We report the maximum zone-centre phonon frequency without LO shift, mean nearest-neighbour distance and minimum optical phonon frequency of 13 crystals that contain arsenic. Every value results from a calculation with PBE+D3(BJ) in CP2K 2026.2.

| crystal | max. phonon at Γ, no LO shift (cm⁻¹) | mean nearest-neighbour distance (Å) | min. optical phonon at Γ (cm⁻¹) |
|---|---|---|---|
| Al2B2AsPN2 (P-6m2) | 1003.15 | 1.85 | −131.05 |
| GaBSbAs (R3m) | 606.72 | 2.23 | 64.63 |
| GaIn2AsN2 (Imm2) | 553.99 | 2.13 | 78.14 |
| Al5As3P2 (R3m) | 459.66 | 2.40 | 54.94 |
| Al2AsP (Pmn2_1) | 436.19 | 2.38 | 88.74 |
| In2AsN (P-4m2) | 403.61 | 2.34 | 69.16 |
| AlGa2InAs4 (P-4m2) | 370.71 | 2.49 | −129.39 |
| AlGaInAs3 (P3m1) | 365.50 | 2.49 | −28.11 |
| Al3InSbAs3 (Ima2) | 364.44 | 2.52 | 43.33 |
| AlGa2As3 (Imm2) | 363.34 | 2.46 | 96.44 |
| AlInAs2 (P-4m2) | 350.68 | 2.52 | 69.72 |
| In4SbAsP2 (P-4m2) | 304.90 | 2.63 | 50.16 |
| In2SbAs (P-4m2) | 197.63 | 2.72 | 37.65 |

The minimum optical phonon frequency and the mean nearest-neighbour distance show no clear relation in this table. Al2B2AsPN2 and AlGa2InAs4 show that a similar minimum optical phonon frequency (−131.05 cm⁻¹, −129.39 cm⁻¹) does not imply a similar mean nearest-neighbour distance (1.85 Å, 2.49 Å).

A minus sign in front of a frequency marks it as imaginary. Such a mode means that the crystal is unstable in the structure listed.